The maximum shift of a host atom, density of states near the Fermi level and outward shift of the neighbours of 19 point defects in crystals that contain aluminium are listed below. They were computed with VASP, using PBEsol.

```
crystal,crystal structure,defect,max. shift of a host atom (Å),DOS within 0.4 eV of the Fermi level (states/eV per atom),mean outward shift of neighbours (Å)
AlBSbAs,Pmm2,"As vacancy, cell of 31 atoms",2.212,0.119,-0.6
Al3InPN3,Cm,"In-on-Al antisite (site 1 of 3), cell of 24 atoms",0.260,0.123,0.1
Al3SbPN,Cm,"P vacancy, cell of 35 atoms",0.592,0.183,-0.3
Al10WMo,P312,"Al vacancy (site 2 of 5), cell of 35 atoms",0.128,0.288,0.0
Al8CuPtW2,P4/mmm,"Pt-on-Al antisite, cell of 24 atoms",0.200,0.339,-0.1
TiAl6W,C2/m,"Ti-on-Al antisite (next to 8 Al, 2 Ti and 2 W), cell of 24 atoms",0.109,0.346,0.0
Al8Cd2NiPt,P2/m,"Cd vacancy (site 2 of 2), cell of 23 atoms",0.541,0.369,-0.3
AlCo,CsCl type,"Al vacancy, cell of 31 atoms",0.040,0.413,0.0
AlInPt,I-4m2,"In vacancy, +3.6% biaxial strain in the (001) plane, cell of 23 atoms",0.158,0.418,-0.1
Al3NiPtRh,P4mm,"Rh vacancy, cell of 23 atoms",0.065,0.419,-0.1
Ta3Al5,Pmmm,"Ta vacancy (next to 10 Al and 2 Ta), cell of 31 atoms",0.115,0.458,0.0
Al2NiRu,P4/mmm,"Al vacancy, cell of 31 atoms",0.056,0.479,0.0
Al3CoNiRh,Immm,"Rh-on-Co antisite (site 2 of 2), cell of 24 atoms",0.058,0.516,0.1
Al4NiRhRu2,Pmm2,"Al vacancy (next to 6 Al, 2 Rh and 6 Ru), cell of 31 atoms",0.065,0.518,0.0
TiAl2,I4_1/amd,"Al vacancy (next to 6 Al and 6 Ti), cell of 23 atoms",0.057,0.528,0.0
BaLaAl2Si2,P6/mmm,"Al vacancy, cell of 35 atoms",0.176,0.624,-0.2
Sc2ZnAl,Heusler,"Zn-on-Al antisite, cell of 32 atoms",0.034,0.661,0.0
YAlPd,P-62m,"Pd vacancy (next to 3 Al and 6 Y), cell of 26 atoms",0.113,0.687,0.0
AlRu,R-3m,"Ru vacancy, +1% biaxial strain in the (111) plane, cell of 31 atoms",0.016,0.731,0.0
```

As a tendency, the maximum shift of a host atom is smaller in crystals whose density of states near the Fermi level is higher. This does not hold for every pair. The tendency fails for the Al vacancy in BaLaAl2Si2 and the Al vacancy in AlCo. Of the two, the Al vacancy in BaLaAl2Si2 has the higher density of states near the Fermi level, with 0.624 states/eV per atom against 0.413 states/eV per atom. But the maximum shift of a host atom of the Al vacancy in BaLaAl2Si2 is larger: 0.176 Å against 0.040 Å. At the top of the range in density of states near the Fermi level stands the Ru vacancy in AlRu, with 0.731 states/eV per atom. At the bottom stands the As vacancy in AlBSbAs, with 0.119 states/eV per atom.